Below are volume per atom, band gap and density of 10 crystals of space group Amm2 that contain oxygen. The values come from LDA calculations run in VASP.

\begin{tabular}{lrrr}
\hline
crystal & volume per atom (Å³) & band gap (eV) & density (g/cm³) \\
\hline
VInPb2O6 & 13.628 & 2.07 & 8.239 \\
HfWO5 & 13.765 & 0.00 & 7.623 \\
PbZrO3 & 14.149 & 2.56 & 8.131 \\
ZrWO5 & 13.982 & 0.00 & 6.024 \\
WMoO5 & 12.891 & 0.00 & 6.621 \\
NbAlPb2O6 & 11.876 & 1.17 & 8.813 \\
WSnO5 & 13.760 & 0.00 & 6.595 \\
ZrTiPb2O6 & 13.087 & 2.12 & 8.241 \\
Hf3SnO8 & 10.715 & 3.06 & 10.101 \\
SrTaNb2O6 & 12.294 & 0.00 & 7.434 \\
\hline
\end{tabular}

As a rule, the band gap is larger in crystals whose density is higher. NbAlPb2O6 and PbZrO3 go against this tendency. NbAlPb2O6 has the higher density (8.813 g/cm³ against 8.131 g/cm³), yet its band gap is smaller: 1.17 eV against 2.56 eV. Mean band gap: 0.00 eV for the 4 crystals that contain tungsten, 1.83 eV for the rest. Volumes calculated with LDA are usually a little smaller than measured ones, so densities end up a little too high.